### Results for lithium vacancies: maximum shift of a host atom and outward shift of the neighbours

The table lists the maximum shift of a host atom and outward shift of the neighbours of 9 lithium vacancies, calculated with r2SCAN in VASP 6.6.1.

```
crystal  crystal structure                                                defect  max. shift of a host atom (Å)  mean outward shift of neighbours (Å)
LiPd7                Fm-3m                          Li vacancy, cell of 31 atoms                           0.02                                   0.0
LiBr              wurtzite                          Li vacancy, cell of 35 atoms                           0.05                                   0.0
LiCu3               I4/mmm                          Li vacancy, cell of 31 atoms                           0.05                                   0.0
LiHg3             P6_3/mmc                          Li vacancy, cell of 23 atoms                           0.06                                   0.0
LiO               P6_3/mmc            Li vacancy (site 2 of 2), cell of 31 atoms                           0.09                                   0.0
Li5Tl2                R-3m            Li vacancy (site 1 of 3), cell of 27 atoms                           0.15                                   0.0
Li2AlAg              F-43m  Li vacancy (next to 4 Ag and 4 Li), cell of 31 atoms                           0.23                                  −0.1
Li2AuGe              F-43m  Li vacancy (next to 4 Ge and 4 Li), cell of 31 atoms                           0.24                                  −0.1
Li2MgPb            Heusler                          Li vacancy, cell of 31 atoms                           0.44                                  −0.2
```

Of all entries, the Li vacancy in Li2MgPb has the largest maximum shift of a host atom, at 0.44 Å. The Li vacancy in LiPd7 has the smallest, at 0.02 Å. Where the maximum shift of a host atom is larger, the outward shift of the neighbours is mostly smaller.